Calculated electron affinity, band gap and ionisation energy for 7 films with (110) faces follow. Method: PBEsol, program: VASP.

<table>
<tr><th>crystal</th><th>crystal structure</th><th>film</th><th>electron affinity (eV)</th><th>band gap (eV)</th><th>ionisation energy (eV)</th></tr>
<tr><td>C(110)</td><td>diamond</td><td>22.7 Å, H-capped</td><td>0.97</td><td>1.966</td><td>2.935</td></tr>
<tr><td>Rb4HCl3(110)</td><td>P4/mmm</td><td>12.9 Å</td><td>0.94</td><td>3.002</td><td>3.937</td></tr>
<tr><td>Mg3ZnO4(110)</td><td>P4/mmm</td><td>4.2 Å</td><td>2.57</td><td>2.316</td><td>4.887</td></tr>
<tr><td>Be3Te2Se(110)</td><td>–</td><td>12 Å, Se at the surface</td><td>3.65</td><td>1.560</td><td>5.214</td></tr>
<tr><td>Mg2ZnBeO4(110)</td><td>–</td><td>8 Å, Be at the surface</td><td>3.04</td><td>2.551</td><td>5.590</td></tr>
<tr><td>Ta2O5(110)</td><td>Cmmm</td><td>7.3 Å</td><td>3.96</td><td>2.706</td><td>6.662</td></tr>
<tr><td>TaGaO4(110)</td><td>I4_1/amd</td><td>9.1 Å</td><td>4.25</td><td>3.368</td><td>7.622</td></tr>
</table>

As a rule, the ionisation energy is higher in crystals whose electron affinity is larger. An exception: C(110) has a larger electron affinity than Rb4HCl3(110) (0.97 eV, 0.94 eV), while its ionisation energy of 2.935 eV is lower than the 3.937 eV of Rb4HCl3(110). For the 4 crystals that contain oxygen, the mean ionisation energy comes to 6.190 eV. The other crystals give 4.029 eV.